# Computed band gaps of crystals that contain cadmium

The band gaps of 11 crystals that contain cadmium were calculated with SCAN in VASP and are gathered in the table that follows. The crystal structures used here had been relaxed beforehand with rev-vdW-DF2. The mean atomic mass in the table is not a calculated result but follows directly from the chemical formula.

| crystal | structure | band gap (eV) | mean atomic mass (u) |
|---|---|---|---|
| CdGeTeSe | P-6m2 | 0.00 | 97.90 |
| CdSnTeS | Pmn2_1 | 0.00 | 97.69 |
| Cd4Se3S | P4/mmm | 0.00 | 89.83 |
| CdSnS2 | P4mm | 0.00 | 73.81 |
| CdSn3O4 | Cm | 1.03 | 66.57 |
| CdSn3O4 | P4mm | 0.52 | 66.57 |
| CdSnO2 | P4/nmm | 1.13 | 65.78 |
| Mg2CdSnS4 | Pmm2 | 0.73 | 51.00 |
| CdSnP2S6 | R-3 | 1.73 | 48.54 |
| CdSnP2S6 | R3 | 2.08 | 48.54 |
| Mg2CdSnO4 | Pmm2 | 0.39 | 42.97 |

The mean atomic mass and the band gap largely move against each other, and a smaller band gap is found mostly among the crystals whose mean atomic mass is higher. Compare CdSnO2 with Mg2CdSnO4. The former has the higher mean atomic mass, 65.78 u against 42.97 u, but its band gap is larger, 1.13 eV against 0.39 eV.